# Results for films with (010) faces that contain copper: work function and surface energy

For 12 films with (010) faces that contain copper, the work function and surface energy were calculated with PBE, using VASP 6.6.1, and are collected in the following table.

| crystal | crystal structure | film | work function (eV) | surface energy (J/m²) |
|---|---|---|---|---|
| CuAsS(010) | Pnma | 3.8 Å | 4.983 | 0.3 |
| CuAuSn8(010) | C222 | 11.8 Å | 3.997 | 0.3 |
| ZnCuS2(010) | Pmc2_1 | 13.0 Å | 5.651 | 0.4 |
| Na2CuO2(010) | Immm | 4.5 Å | 2.767 | 0.6 |
| Cu2AgSn(010) | P2_1/m | 9.0 Å | 4.474 | 0.7 |
| Al7Cu(010) | Cmmm | 11.5 Å | 4.134 | 1.0 |
| Al2CuAg2(010) | Immm | 3.9 Å | 4.073 | 1.1 |
| Al5NiCu4(010) | Cm | 6.1 Å | 4.626 | 1.4 |
| NiCu4Ag(010) | Cm | 5.5 Å | 4.602 | 1.4 |
| GaCoCuAs(010) | Pmn2_1 | 5.8 Å | 4.433 | 1.4 |
| Al5Cu3Rh2(010) | Cm | 6.1 Å | 4.531 | 1.5 |
| Ti2Al3Cu(010) | Cm | 7.7 Å | 4.008 | 1.8 |

Of all crystals listed, ZnCuS2(010) has the largest work function, at 5.651 eV, and Na2CuO2(010) the smallest, at 2.767 eV. In this table, the work function does not follow the surface energy in any clear way.